Below are 7 crystals of space group Cmm2 that contain nitrogen. For each, the density and Young's modulus are given. The values come from PET-OMAD-S calculations in UPET.

```
crystal      density (g/cm³)  Young's modulus (GPa)
Y2Sc3In3N8              6.38                  265.4
Y2Al3In3N8              5.34                  126.0
Sc3Al3Ga2N8             4.03                  177.7
Ta2Nb2CN3              11.57                  468.0
Sc2Al3In3N8             4.95                  157.3
Zn3Al2Ge3N8             5.33                  212.5
Ta2Nb2C3N              11.14                  354.6
```

There is a positive tendency. Where the Young's modulus is higher, the density is mostly higher too. Compare Sc3Al3Ga2N8 and Y2Al3In3N8. The Young's modulus of Sc3Al3Ga2N8 is higher: 177.7 GPa against 126.0 GPa. But its density is lower: 4.03 g/cm³ against 5.34 g/cm³.